Computed gap between filled and empty levels, defect formation energy and maximum shift of a host atom for a set of point defects in crystals that contain carbon

The table below lists the gap between filled and empty levels, defect formation energy and maximum shift of a host atom of 6 point defects in crystals that contain carbon. All values were calculated with PBE using VASP.

| crystal | crystal structure | defect | gap between filled and empty levels (eV) | defect formation energy (eV) | max. shift of a host atom (Å) |
|---|---|---|---|---|---|
| SiC | I-4m2 | Si-on-C antisite, −1.2% biaxial strain in the (001) plane, cell of 32 atoms | 0.36 | 3.95 | 0.26 |
| Si4Ge5Sn2C | Cm | Ge interstitial, cell of 25 atoms | 0.00 | 2.53 | 0.46 |
| Na2PtC2 | P-3m1 | Na vacancy, cell of 29 atoms | 0.00 | 1.95 | 0.29 |
| SiC7 | P-42m | C vacancy (site 2 of 3), −1% biaxial strain in the (001) plane, cell of 31 atoms | 0.71 | 3.13 | 0.25 |
| Si2SnC3 | P3m1 | C-on-Si antisite (site 2 of 2), cell of 24 atoms | 0.62 | 4.74 | 0.22 |
| LiC | Immm | Li interstitial, cell of 33 atoms | 0.00 | 0.52 | 0.19 |

If we compare the gap between filled and empty levels with the defect formation energy, we see a general tendency for a larger gap between filled and empty levels to come with a higher defect formation energy. An exception is the C vacancy in SiC7. Its gap between filled and empty levels (0.71 eV) is larger than that of the Si-on-C antisite in SiC (0.36 eV), while its defect formation energy (3.13 eV) is lower than that of the Si-on-C antisite in SiC (3.95 eV). These energies describe neutral defects, where any added or removed atoms are exchanged with the pure elements.